**Density and volume per atom of crystals of space group P6_3/mmc, calculated values**

For 12 crystals of space group P6_3/mmc, the density and volume per atom listed here were obtained from calculations with PBE, carried out in VASP 6.6.1. The mean atomic mass given in the table is determined by the composition alone and does not derive from the calculations.

\begin{tabular}{lrrr}
\hline
crystal & density (g/cm³) & volume per atom (Å³) & mean atomic mass (u) \\
\hline
Si3O & 3.2 & 13.13 & 25.06 \\
Ru2SiGe3 & 6.7 & 18.51 & 74.69 \\
Ti2TeS & 5.8 & 18.36 & 63.85 \\
HfO3 & 10.2 & 9.19 & 56.62 \\
Bi2C & 10.5 & 22.58 & 143.32 \\
MnO & 5.3 & 11.13 & 35.47 \\
CaLi3P & 1.5 & 20.66 & 18.37 \\
BeSe3 & 4.4 & 23.26 & 61.48 \\
Mg2Zn3O & 4.9 & 14.81 & 43.46 \\
Ce & 8.6 & 26.99 & 140.12 \\
Mo3H & 9.2 & 13.06 & 72.21 \\
B2C & 2.6 & 7.15 & 11.21 \\
\hline
\end{tabular}

At the upper end of the range in density stands Bi2C, with 10.5 g/cm³. At the lower end stands CaLi3P, with 1.5 g/cm³. As a rule, the mean atomic mass and the density rise together in this table, although individual crystals may depart from this.

Compare Ru2SiGe3 and HfO3: the mean atomic mass is higher for Ru2SiGe3 (74.69 u against 56.62 u), whereas the density of Ru2SiGe3 is lower (6.7 g/cm³ against 10.2 g/cm³). This does not follow the tendency. Although its atoms are heavier, Ru2SiGe3 is the less dense of the two, because they take up more room: 18.51 Å³ per atom against 9.19 Å³ for HfO3.